Work function and mean nearest-neighbour distance in films that contain lithium

What follows is a table of work function and mean nearest-neighbour distance for 6 films that contain lithium, all of it calculated with PBE in SIESTA.

```
crystal             crystal structure                     film  work function (eV)  mean nearest-neighbour distance (Å)
LiAuSn(10-10)                P6_3/mmc                   12.3 Å                 4.5                                2.833
Li2CdAg(100)                        –  11 Å, Ag at the surface                 3.4                                2.771
Li2Mg15Ag3(0001)                    –  12 Å, Li at the surface                 3.4                                3.026
Li10Mg2Cd5Ag3(100)                  –  11 Å, Mg at the surface                 3.2                                2.752
LiTa6Ga2C3(10-10)                   –   8 Å, Li at the surface                 2.9                                2.285
NaLiGaPTe(110)                      –  10 Å, Na at the surface                 2.3                                2.557
```

The mean nearest-neighbour distances range from 2.285 Å for LiTa6Ga2C3(10-10) up to 3.026 Å for Li2Mg15Ag3(0001). Crystals with a larger mean nearest-neighbour distance mostly turn out to have a larger work function as well. The tendency does not hold for Li2Mg15Ag3(0001) compared with LiAuSn(10-10). Although the mean nearest-neighbour distance of Li2Mg15Ag3(0001) is larger (3.026 Å against 2.833 Å), its work function, 3.4 eV, is smaller than the 4.5 eV of LiAuSn(10-10).